The table lists 9 crystals that contain indium. For each one it gives the volume per atom, density and formation energy. All values were calculated with PET-OMat-S in UPET 0.3.1.

```
crystal,volume per atom (Å³),density (g/cm³),formation energy (eV/atom)
Al2GaInN4 (P1),12.1,5.049,-0.808
Y2Sc3InN6 (Cm),12.9,5.503,-1.494
InCuAg (P-6m2),17.7,8.946,0.082
InBP2 (P-3m1),18.0,4.317,0.282
Al3InP4 (P-4m2),22.1,2.999,-0.519
LiIn2 (CdI2 type),23.5,5.575,-0.187
GaIn4Sb2P3 (R3m),29.2,4.926,-0.115
Al2GaInSb4 (P-42m),31.7,4.753,-0.125
In6Sb5N (P-4m2),32.2,5.643,0.061
```

The density spans from 2.999 g/cm³ for Al3InP4 to 8.946 g/cm³ for InCuAg. The formation energy does not tell you much about the density here. We see no clear trend. Split the table into two groups. The 3 crystals that contain phosphorus have a mean density of 4.081 g/cm³. The rest have a mean of 5.912 g/cm³. Whether all of these crystals can be made is not clear from these calculations. Some of them exist only on paper.